## Maximum gap near the Fermi level and distance to the site's neighbours of point defects in crystals that contain phosphorus

We calculated the maximum gap near the Fermi level and distance to the site's neighbours of 8 point defects in crystals that contain phosphorus. The method was r2SCAN, and the program was VASP.

```
crystal     crystal structure                      defect  max. gap near the Fermi level (eV)  mean distance to neighbours (Å)
In4SbP3                 P-43m   S-doped, cell of 32 atoms                               0.220                           2.6776
GaBPN                  Pmn2_1  Mn-doped, cell of 32 atoms                               0.235                           1.9104
AlInB2P4                 Amm2  Si-doped, cell of 32 atoms                               0.429                           2.2724
GaIn3P4                  Amm2                    12.5% Se                               0.601                           2.6622
Ga2AsP                     Cm                    16.7% Sn                               0.698                           2.6174
Ga2In3P5                I-4m2                      10% Te                               1.000                           2.7775
Al2Ga3InP6               Pmm2                     8.33% S                               1.585                           2.4372
MgPSe3                      –               25% Si, sheet                               2.581                           2.2432
```

The distance to the site's neighbours is largest for Ga2In3P5 with 10% Te (2.7775 Å) and smallest for Mn-doped GaBPN (1.9104 Å). We see no clear link between the maximum gap near the Fermi level and the distance to the site's neighbours in these data. Split the table in two. The 5 crystals that contain indium have a mean distance to the site's neighbours of 2.5654 Å. The remaining ones average 2.2570 Å.